Calculated density, Poisson's ratio and elastic constant C13 of crystals that contain magnesium

We calculated the density, Poisson's ratio and elastic constant C13 of 8 crystals that contain magnesium at the PET-MAD-S 1.6 level with UPET 0.3.1. The values are listed in the table below.

| crystal | structure | density (g/cm³) | Poisson's ratio | C13 (GPa) |
|---|---|---|---|---|
| Mg3Hg3Te4Se2 | P3m1 | 5.8 | 0.351 | 27.40 |
| MgZn3HgS5 | R3m | 4.5 | 0.334 | 43.47 |
| La2MgInAg4 | P4/mmm | 7.5 | 0.454 | 56.46 |
| MgAgP | P4/nmm | 5.1 | 0.315 | 65.08 |
| RbNaMg2F6 | P4/mmm | 3.6 | 0.253 | 41.29 |
| Mg4CdSe2S3 | R3m | 3.1 | 0.346 | 35.88 |
| MgZn5Se3S3 | P3m1 | 4.4 | 0.307 | 38.27 |
| MgSnTeC | R3m | 4.7 | 0.284 | 18.40 |

Within this set, the density shows no systematic dependence on the elastic constant C13. Across the table, the elastic constant C13 is highest for MgAgP (65.08 GPa) and lowest for MgSnTeC (18.40 GPa).